The table we put together listed the maximum zone-centre phonon frequency without LO shift, minimum optical phonon frequency, shear modulus and volume per atom of 11 crystals of space group Pm, all calculated with PET-OMAD-S in UPET.

```
crystal      max. phonon at Γ, no LO shift (cm⁻¹)  min. optical phonon at Γ (cm⁻¹)  shear modulus (GPa)  volume per atom (Å³)
Pb6Te2Se3S                                 163.94                               25                   23                 29.55
Hf3Si5Ge4C4                                899.10                               38                   49                 14.60
HfGe5N8                                    940.16                               68                   52                 13.06
TiPtSi2                                    398.22                               57                   54                 15.14
Nb5Pt3Si8                                  451.10                               57                   57                 14.97
Ti3Al4Pt                                   373.87                              100                   58                 15.28
Hf3VAlSi3                                  440.73                               99                   83                 16.27
ZrHf3Si4                                   397.36                              111                   87                 16.86
TiRuW2O8                                   758.16                               95                  101                 10.77
Sc4Al3GaN8                                 757.52                              107                  151                  9.96
WSi2GeO8                                   884.29                              147                  158                  9.02
```

Crystals whose shear modulus was higher usually had a minimum optical phonon frequency that was higher as well, with some exceptions. One exception was TiRuW2O8 against Ti3Al4Pt. TiRuW2O8 had the higher shear modulus (101 GPa against 58 GPa), yet its minimum optical phonon frequency was lower, 95 cm⁻¹ against 100 cm⁻¹. WSi2GeO8 stood out with the highest shear modulus of the set, 158 GPa, and Pb6Te2Se3S with the lowest shear modulus, 23 GPa.